Table of mean nearest-neighbour distance and density for crystals of space group I4_1md that contain oxygen

Using UPET and PET-OMat-S, we obtained the mean nearest-neighbour distance and density of 21 crystals of space group I4_1md that contain oxygen, listed in the table that follows. The mean atomic mass in the table is not a calculated quantity. It follows directly from the chemical formula.

<table>
<tr><th>crystal</th><th>mean nearest-neighbour distance (Å)</th><th>density (g/cm³)</th><th>mean atomic mass (u)</th></tr>
<tr><td>SiCO4</td><td>1.4245</td><td>2.94</td><td>17.35</td></tr>
<tr><td>TiSiO4</td><td>1.8029</td><td>4.15</td><td>23.32</td></tr>
<tr><td>SiGeO4</td><td>1.7977</td><td>5.13</td><td>27.45</td></tr>
<tr><td>VGeO4</td><td>1.9130</td><td>5.19</td><td>31.26</td></tr>
<tr><td>NbVO4</td><td>1.9939</td><td>4.94</td><td>34.64</td></tr>
<tr><td>NbCrO4</td><td>1.9685</td><td>5.06</td><td>34.82</td></tr>
<tr><td>TiSnO4</td><td>1.9866</td><td>5.46</td><td>38.43</td></tr>
<tr><td>YNbO4</td><td>2.0308</td><td>4.99</td><td>40.97</td></tr>
<tr><td>NbNO</td><td>1.9694</td><td>4.98</td><td>40.97</td></tr>
<tr><td>GeSnO4</td><td>1.9333</td><td>6.30</td><td>42.56</td></tr>
<tr><td>TaAlO4</td><td>1.9185</td><td>7.11</td><td>45.32</td></tr>
<tr><td>MoSnO4</td><td>2.0526</td><td>6.28</td><td>46.44</td></tr>
<tr><td>ScTaO4</td><td>1.9964</td><td>6.60</td><td>48.32</td></tr>
<tr><td>TiTaO4</td><td>1.9985</td><td>7.05</td><td>48.80</td></tr>
<tr><td>HfVO4</td><td>1.9706</td><td>7.05</td><td>48.90</td></tr>
<tr><td>TaVO4</td><td>1.9859</td><td>7.10</td><td>49.31</td></tr>
<tr><td>TaCrO4</td><td>1.9760</td><td>7.27</td><td>49.49</td></tr>
<tr><td>TaNbO4</td><td>2.0240</td><td>7.67</td><td>56.31</td></tr>
<tr><td>HfSnO4</td><td>2.0924</td><td>7.88</td><td>60.20</td></tr>
<tr><td>WSnO4</td><td>2.0697</td><td>8.13</td><td>61.09</td></tr>
<tr><td>IrWO4</td><td>2.0021</td><td>10.56</td><td>73.34</td></tr>
</table>

Looking at the density, the largest value belongs to IrWO4 (10.56 g/cm³) and the smallest to SiCO4 (2.94 g/cm³). As a rule, though not a strict one, the mean atomic mass increases along with the density. VGeO4 and NbNO run against this pattern. VGeO4 has the higher density (5.19 g/cm³ vs. 4.98 g/cm³), and still its mean atomic mass, 31.26 u, is lower than the 40.97 u found for NbNO. NbNO has heavier atoms than VGeO4, yet it is less dense. The reason is the volume per atom, which is 13.7 Å³ for NbNO and 10.0 Å³ for VGeO4. TaAlO4 and TiTaO4 form a further exception. At 7.11 g/cm³, TaAlO4 has a higher density than TiTaO4, which reaches 7.05 g/cm³. Its mean atomic mass, however, is lower than that of TiTaO4, with 45.32 u against 48.80 u. Averaged over the 3 crystals that contain silicon, the density is 4.07 g/cm³. For the remaining crystals it is 6.65 g/cm³.